# Computed values for crystals of four elements: formation energy and volume per atom

Calculations with PBEsol in VASP 6.6.1 give the formation energy and volume per atom for each of the 17 crystals of four elements in the table.

| crystal | structure | formation energy (eV/atom) | volume per atom (Å³) |
|---|---|---|---|
| Li2ZrWO6 | R3 | -2.64 | 10.7 |
| MgSc2ZrO6 | P4/mmm | -2.64 | 12.1 |
| Al5InAg6O12 | P-31m | -1.88 | 11.5 |
| Hf3Ti2MoN6 | C2/m | -1.70 | 10.5 |
| ScZnAuO4 | R3m | -1.57 | 12.6 |
| KNa2LiO2 | I4mm | -1.29 | 16.3 |
| ZrNbCN | P4mm | -1.19 | 11.5 |
| Mg4Cu4Se3S5 | R3m | -0.66 | 20.7 |
| LiNiSeS | P3m1 | -0.65 | 15.3 |
| Ca2Mg4Bi3As | P3m1 | -0.64 | 27.8 |
| LaMgNi2S6 | Fm-3m | -0.63 | 17.7 |
| Al5InP3N3 | P3m1 | -0.53 | 15.6 |
| NbAlCoPt | Pmmm | -0.43 | 14.1 |
| In2NiAuPd2 | P3m1 | -0.34 | 15.9 |
| GeSnTeSe | P4mm | -0.25 | 27.1 |
| CrFePdPt | Pmm2 | -0.11 | 13.4 |
| GaIn5Sb5As | Cm | -0.08 | 32.5 |

- As a tendency, a higher formation energy goes with a larger volume per atom. A few crystals may depart from it.
- The trend does not hold for CrFePdPt and Mg4Cu4Se3S5. Although CrFePdPt has the higher formation energy, -0.11 eV/atom compared with -0.66 eV/atom, its volume per atom of 13.4 Å³ is smaller than that of Mg4Cu4Se3S5, 20.7 Å³.
- If we take only the 5 crystals that contain oxygen, the mean formation energy is -2.00 eV/atom. The crystals outside this group give a mean of -0.60 eV/atom.
- Ca2Mg4Bi3As and LaMgNi2S6 have nearly the same formation energy (-0.64 eV/atom and -0.63 eV/atom), but clearly different values of volume per atom: 27.8 Å³ and 17.7 Å³.